Calculated minimum direct gap, electron affinity and ionisation energy of films with (110) faces

Listed below are the minimum direct gap, electron affinity and ionisation energy of 20 films with (110) faces. All values were calculated with LDA in GPAW.

| crystal | crystal structure | film | minimum direct gap (eV) | electron affinity (eV) | ionisation energy (eV) |
|---|---|---|---|---|---|
| CdF2(110) | fluorite | 11.2 Å | 3.095 | 4.78 | 7.6 |
| CaF2(110) | fluorite | 9.4 Å | 5.859 | 1.10 | 7.0 |
| GaSb(110) | zinc blende | 17.1 Å | 0.617 | 4.10 | 4.5 |
| SiGe(110) | zinc blende | 7.8 Å, H-capped | 1.125 | 3.55 | 4.7 |
| SiO2(110) | P4_12_12 | 10.5 Å | 2.751 | 4.00 | 6.7 |
| BaS(110) | rock salt | 8.9 Å | 2.037 | 2.14 | 4.1 |
| Ga2AsP(110) | – | 8 Å, As at the surface | 1.547 | 4.30 | 5.2 |
| BP(110) | – | 8 Å, P at the surface | 0.999 | 5.45 | 5.8 |
| RbKCl2(110) | P4/mmm | 6.3 Å | 4.795 | 1.43 | 6.2 |
| BeSe(110) | zinc blende | 9.0 Å | 2.820 | 4.09 | 6.1 |
| MgO(110) | zinc blende | 6.4 Å | 3.194 | 2.95 | 5.9 |
| Si(110) | diamond | 9.6 Å, H-capped | 0.923 | 3.87 | 4.8 |
| CuPN2(110) | I-42d | 6.2 Å | 1.798 | 4.38 | 5.9 |
| InAs(110) | zinc blende | 6.4 Å | 0.796 | 4.81 | 5.1 |
| InP(110) | – | 12 Å, P at the surface | 1.025 | 4.30 | 5.3 |
| Si2N2O(110) | Cmc2_1 | 18.7 Å | 3.916 | 3.20 | 7.0 |
| Sc2Si2O7(110) | C2/m | 5.0 Å | 3.709 | 3.60 | 7.3 |
| RbKNa2H4(110) | – | 10 Å, Rb at the surface | 2.407 | 0.94 | 3.3 |
| Ge(110) | Ia-3 | 4.9 Å, H-capped | 1.504 | 3.57 | 5.0 |
| AlP(110) | zinc blende | 7.7 Å | 1.729 | 4.63 | 5.9 |

A larger minimum direct gap mostly goes with a higher ionisation energy. Compared with BP(110), RbKNa2H4(110) has the larger minimum direct gap (2.407 eV against 0.999 eV), yet its ionisation energy is lower, at 3.3 eV against 5.8 eV. The mean minimum direct gap is 3.393 eV for the 4 crystals that contain oxygen and 2.067 eV for the others. Of all entries, CaF2(110) has the largest minimum direct gap and GaSb(110) the smallest minimum direct gap, with 5.859 eV and 0.617 eV.